This table contains 8 crystals of four elements. Their volume per atom, formation energy and maximum atomic spin moment were computed in GPAW 26.7.0 with PBEsol.

```
crystal      structure  volume per atom (Å³)  formation energy (eV/atom)  max. spin moment of an atom (μB)
NaCeTi2O6        Fm-3m                11.410                      −2.983                              0.83
Co3PtSnS2         R-3m                14.481                      −0.145                              0.78
Hf3Fe3GePb2        P-6                17.503                      −0.131                              1.73
TaFePb2O6         Pmma                12.629                      −1.758                              3.57
BaFe2P2Br2        C2/m                21.752                      −0.549                              1.34
Sr2ZrRuO6       P4/mmm                12.965                      −2.582                              0.98
ZrVSiC             R3m                13.546                      −0.539                              0.27
Fe2BiSbO6           R3                11.673                      −1.206                              3.53
```

For BaFe2P2Br2 a volume per atom of 21.752 Å³ was obtained, the largest in the set, and for NaCeTi2O6 one of 11.410 Å³, the smallest. Where the formation energy is higher, the volume per atom is mostly larger too. This tendency is not followed by Co3PtSnS2 and BaFe2P2Br2. Although Co3PtSnS2 has the higher formation energy (−0.145 eV/atom, compared with −0.549 eV/atom for BaFe2P2Br2), its volume per atom of 14.481 Å³ is smaller than the 21.752 Å³ of BaFe2P2Br2. A clear difference in volume per atom is found between BaFe2P2Br2 (21.752 Å³) and ZrVSiC (13.546 Å³), despite a nearly identical formation energy of −0.549 eV/atom and −0.539 eV/atom.